# Calculated density and maximum zone-centre phonon frequency without LO shift of crystals that contain scandium

The table lists 14 crystals that contain scandium with their density and maximum zone-centre phonon frequency without LO shift. We calculate all values with r2SCAN in VASP.

```
crystal                density (g/cm³)  max. phonon at Γ, no LO shift (cm⁻¹)
Sc2GaInO6 (P-3m1)                5.009                                 668.1
ScAl (CsCl type)                 3.115                                 294.7
ScPd3 (Cu3Au type)               9.586                                 208.4
Sc3AlN4 (Pmmm)                   4.211                                 699.2
ScPtSb (half-Heusler)            9.357                                 229.9
ScCuTeS (Pmm2)                   5.126                                 379.0
ScAl2GaN4 (P-42m)                4.002                                 717.9
YSc2AlN4 (Pmmm)                  4.710                                 657.1
ScCuSe2 (I-42d)                  4.558                                 285.7
Sc3InN4 (P-6m2)                  4.593                                 606.1
ScBi (rock salt)                 7.755                                 188.6
ScVO4 (Cmcm)                     3.379                                 953.8
ScIr (CsCl type)                11.816                                 213.8
ScCuSO (Pmm2)                    4.394                                 465.4
```

The density of ScIr is 11.816 g/cm³. This is the highest value here. The lowest value belongs to ScAl, at 3.115 g/cm³. Crystals with a higher density mostly have a lower maximum zone-centre phonon frequency without LO shift. An exception is Sc2GaInO6 against ScAl. Its density is higher (5.009 g/cm³ against 3.115 g/cm³), yet its maximum zone-centre phonon frequency without LO shift is higher (668.1 cm⁻¹ against 294.7 cm⁻¹). Compare ScCuSe2 with Sc3InN4. The density is almost equal (4.558 g/cm³ and 4.593 g/cm³). The maximum zone-centre phonon frequency without LO shift is not (285.7 cm⁻¹ and 606.1 cm⁻¹).